I calculated the volume per atom and formation energy of 8 crystals that contain gallium with PET-MAD-S 1.6. The program used was UPET 0.3.1. The results are collected in the table. The mean atomic mass column was not calculated. It comes from the formula of each crystal.

| crystal | volume per atom (Å³) | formation energy (eV/atom) | mean atomic mass (u) |
|---|---|---|---|
| Ca3Ga (Fm-3m) | 30.0 | −0.145 | 47 |
| Ga5Sb4As (I-4) | 27.6 | −0.270 | 91 |
| Ga2SbP (R3m) | 24.4 | −0.292 | 73 |
| GaB2P3 (I-4m2) | 14.2 | −0.327 | 31 |
| AlGaIn2SbAs3 (Amm2) | 27.0 | −0.364 | 84 |
| La2GaAu4Sb (R-3m) | 23.0 | −0.721 | 157 |
| LaSc2Ga3N6 (P3m1) | 11.3 | −0.960 | 44 |
| Sc3GaN4 (Cmmm) | 10.9 | −1.691 | 33 |

Of all crystals in the table, Ca3Ga has the highest formation energy, at −0.145 eV/atom. Sc3GaN4 has the lowest formation energy, at −1.691 eV/atom. When the formation energy is higher, the volume per atom is usually larger too. The trend does not hold for Ga2SbP and AlGaIn2SbAs3. Ga2SbP has a formation energy of −0.292 eV/atom, while AlGaIn2SbAs3 has −0.364 eV/atom. However, Ga2SbP has a volume per atom of 24.4 Å³, which is smaller than the 27.0 Å³ of AlGaIn2SbAs3.